For 11 crystals that contain zinc, the elastic constant C11, maximum zone-centre phonon frequency without LO shift and Debye temperature were computed with MACE-MPA-0. The program used was MACE 0.3.16. The table summarises the results.

```
crystal     structure  C11 (GPa)  max. phonon at Γ, no LO shift (cm⁻¹)  elastic Debye temperature (K)
CdZnS2            R3m         90                                 305.3                         260.52
HfZn4SiO8         I-4        120                                 791.7                         321.56
MgZnCdSe3        P3m1         97                                 256.5                         260.64
ZnSe3C           R-3c         65                                 656.4                         183.21
MgZn5O6            R3        189                                 506.0                         413.43
Mg2Zn5O7          R3m        203                                 551.7                         443.31
ZnNiRu2        P4/mmm        237                                 206.6                         325.10
Zn7Se3S4          R3m        110                                 308.8                         302.94
CaLi4ZnSn2       R-3m         64                                 336.5                         200.03
Zn5Te4S           R3m         77                                 273.4                         218.73
Ti2Zn        P6_3/mmc        198                                 222.8                         425.01
```

Of the crystals in the table, Mg2Zn5O7 has the highest Debye temperature, 443.31 K, and ZnSe3C has the lowest, 183.21 K. When we compare Debye temperature and elastic constant C11, we find that the two tend to rise together: a higher Debye temperature mostly goes with a higher elastic constant C11. Not every crystal fits this picture. For Ti2Zn the Debye temperature is 425.01 K, which is higher than the 325.10 K of ZnNiRu2, but for ZnNiRu2 the elastic constant C11 is 237 GPa, and that of Ti2Zn, 198 GPa, is lower. Of the crystals in the table, 3 contain oxygen. Their mean Debye temperature is 392.77 K, whereas the remaining crystals have a mean of 272.02 K. Although HfZn4SiO8 and ZnNiRu2 have almost equal Debye temperature, 321.56 K and 325.10 K, their values of elastic constant C11 are clearly different, 120 GPa and 237 GPa.